Computed mean nearest-neighbour distance and surface energy for a set of films that contain platinum

The table below lists the mean nearest-neighbour distance and surface energy of 8 films that contain platinum, all calculated with SevenNet-l3i5 in SevenNet.

| crystal | crystal structure | film | mean nearest-neighbour distance (Å) | surface energy (J/m²) |
|---|---|---|---|---|
| Cs2PtI3Cl3(11-20) | R3m | 4.0 Å | 2.72 | 0.04 |
| LiMg2Pt(110) | Heusler | 4.5 Å | 2.71 | 0.66 |
| AlPt(110) | CsCl type | 17.3 Å | 2.62 | 0.83 |
| NiPt(110) | P4/mmm | 11.5 Å | 2.62 | 1.95 |
| YPt2Ge2(110) | P4/nmm | 4.2 Å | 2.59 | 0.83 |
| CoPt(001) | P2/m | 12.9 Å | 2.56 | 1.95 |
| CoPtSi4(11-20) | R-3m | 7.7 Å | 2.32 | 1.24 |
| NiPtSi2(010) | Pmc2_1 | 5.9 Å | 2.28 | 1.80 |

The mean nearest-neighbour distance is largest for Cs2PtI3Cl3(11-20) (2.72 Å) and smallest for NiPtSi2(010) (2.28 Å). The mean nearest-neighbour distance and the surface energy broadly run against each other: where the mean nearest-neighbour distance is larger, the surface energy is usually lower. The tendency breaks down for NiPt(110) and CoPtSi4(11-20): NiPt(110) has the larger mean nearest-neighbour distance of the two (2.62 Å against 2.32 Å), yet its surface energy (1.95 J/m²) is higher than that of CoPtSi4(11-20) (1.24 J/m²).